### Table of effective hole mass, density and volume per atom for crystals that contain aluminium

Below are effective hole mass, density and volume per atom for 8 crystals that contain aluminium. Every value is a calculated result. The calculations used PBE+D3(BJ) and were run in GPAW 26.7.0.

```
crystal             hole mass (mₑ)  density (g/cm³)  volume per atom (Å³)
AlBN2 (P-3m1)                2.502              2.2                12.194
MgAl2C2 (P-3m1)              0.612              3.0                11.258
Al3Ga5Se6S2 (P3m1)           0.366              4.2                23.832
Al8Te2Se3S3 (P3m1)           0.311              3.4                24.672
AlGa3In4Se4S4 (Pm)           0.272              4.7                25.278
AlGaTe2 (P3m1)               0.254              4.9                30.043
AlGa3Te2Se2 (Cm)             0.210              5.0                27.153
AlGa6InAs4P4 (P1)            0.142              4.6                22.397
```

Sorting by volume per atom gives a rough picture of the density. Crystals with a larger volume per atom mostly also have a higher density. Al8Te2Se3S3 and AlGa6InAs4P4 are an example of an exception. Although the volume per atom of Al8Te2Se3S3 is larger, at 24.672 Å³ against 22.397 Å³, its density is lower, at 3.4 g/cm³ against 4.6 g/cm³. Density is the mean atomic mass divided by the volume per atom. With mass in u and volume in Å³, multiplying the quotient by 1.6605 gives g/cm³. The volume per atom is largest for AlGaTe2 (30.043 Å³) and smallest for MgAl2C2 (11.258 Å³). Averaged over the 5 crystals that contain gallium, the volume per atom is 25.741 Å³. Averaged over the others, it is 16.041 Å³.